## Values of surface energy and mean nearest-neighbour distance across films with (10-10) faces

The table lists the surface energy and mean nearest-neighbour distance of 10 films with (10-10) faces, calculated with MACE-MPA-0 in MACE 0.3.16.

<table>
<tr><th>crystal</th><th>crystal structure</th><th>film</th><th>surface energy (J/m²)</th><th>mean nearest-neighbour distance (Å)</th></tr>
<tr><td>YOs2(10-10)</td><td>P6_3/mmc</td><td>9.1 Å</td><td>1.8</td><td>2.7087</td></tr>
<tr><td>ThInNi(10-10)</td><td>P-62m</td><td>18.8 Å</td><td>1.2</td><td>2.8194</td></tr>
<tr><td>RhB(10-10)</td><td>NiAs type</td><td>5.8 Å</td><td>2.5</td><td>2.0248</td></tr>
<tr><td>LaZnPd2(10-10)</td><td>P6_3/mmc</td><td>11.4 Å</td><td>1.2</td><td>2.7186</td></tr>
<tr><td>YMgAg(10-10)</td><td>P-62m</td><td>6.5 Å</td><td>1.0</td><td>2.9115</td></tr>
<tr><td>GaInBiI(10-10)</td><td>P6_3mc</td><td>4.4 Å</td><td>0.1</td><td>2.9269</td></tr>
<tr><td>BeO(10-10)</td><td>wurtzite</td><td>18.7 Å</td><td>1.4</td><td>1.6277</td></tr>
<tr><td>Hf2InC(10-10)</td><td>P6_3/mmc</td><td>5.8 Å</td><td>2.0</td><td>2.4154</td></tr>
<tr><td>Ni6Cu2AuSn3(10-10)</td><td>P-3m1</td><td>7.3 Å</td><td>1.2</td><td>2.5154</td></tr>
<tr><td>PbSnS2(10-10)</td><td>R-3m</td><td>4.8 Å</td><td>0.2</td><td>2.6365</td></tr>
</table>

- Among these crystals, the mean nearest-neighbour distance of GaInBiI(10-10) is largest, at 2.9269 Å. That of BeO(10-10) is smallest, at 1.6277 Å.
- Crystals with a higher surface energy tend to have a smaller mean nearest-neighbour distance.
- Compared with PbSnS2(10-10), ThInNi(10-10) has a higher surface energy, 1.2 J/m² against 0.2 J/m², and nevertheless a larger mean nearest-neighbour distance, 2.8194 Å against 2.6365 Å.
- Another counterexample involves YOs2(10-10) and Ni6Cu2AuSn3(10-10). Although YOs2(10-10) has the higher surface energy of the two (1.8 J/m² against 1.2 J/m²), its mean nearest-neighbour distance of 2.7087 Å is larger than the value of 2.5154 Å for Ni6Cu2AuSn3(10-10).